The following values of density, volume per atom, formation energy and band gap were obtained from PBEsol calculations in VASP for 19 crystals of space group Pmmn that contain oxygen.

| crystal | density (g/cm³) | volume per atom (Å³) | formation energy (eV/atom) | band gap (eV) |
|---|---|---|---|---|
| HfTiO4 | 7.846 | 10.24 | -3.306 | 2.247 |
| CaMgO2 | 3.473 | 11.52 | -2.863 | 4.262 |
| Sr2CaWO6 | 5.763 | 14.27 | -2.841 | 2.813 |
| KTa3O8 | 6.322 | 15.54 | -2.824 | 3.134 |
| RbV2O5 | 3.606 | 15.39 | -2.433 | 0.261 |
| LiV2O5 | 3.431 | 11.42 | -2.397 | 0.000 |
| Mg2Hg2OF6 | 6.832 | 12.81 | -2.303 | 1.941 |
| MgZnO2 | 5.292 | 9.55 | -2.107 | 2.318 |
| SiGeSn2O8 | 6.203 | 10.40 | -1.954 | 1.606 |
| MgCdO2 | 6.207 | 11.28 | -1.891 | 1.044 |
| MgHgO2 | 8.738 | 12.20 | -1.455 | 0.000 |
| Ag2SiO3 | 6.412 | 12.60 | -1.335 | 0.000 |
| MgCu2O3 | 5.558 | 9.93 | -1.319 | 0.000 |
| NaCoO2 | 4.954 | 9.55 | -1.258 | 0.000 |
| SnPbCl2O | 6.121 | 22.40 | -1.194 | 1.580 |
| ZnCdO2 | 7.633 | 11.41 | -1.191 | 0.000 |
| ZnSnO2 | 6.592 | 13.61 | -1.120 | 0.431 |
| ZnCuO2 | 7.040 | 9.49 | -0.888 | 0.000 |
| Ag2GeO3 | 6.909 | 13.47 | -0.829 | 0.000 |

The series MgZnO2 2.318 eV, MgCdO2 1.044 eV, MgHgO2 0.000 eV exchanges one element for the next heavier member of its group. At each step, the band gap becomes smaller. In most cases, the crystals with a larger band gap are those with a lower formation energy. An exception is found in SnPbCl2O and LiV2O5: although the band gap of SnPbCl2O is larger (1.580 eV against 0.000 eV), its formation energy is higher than that of LiV2O5 (-1.194 eV/atom against -2.397 eV/atom).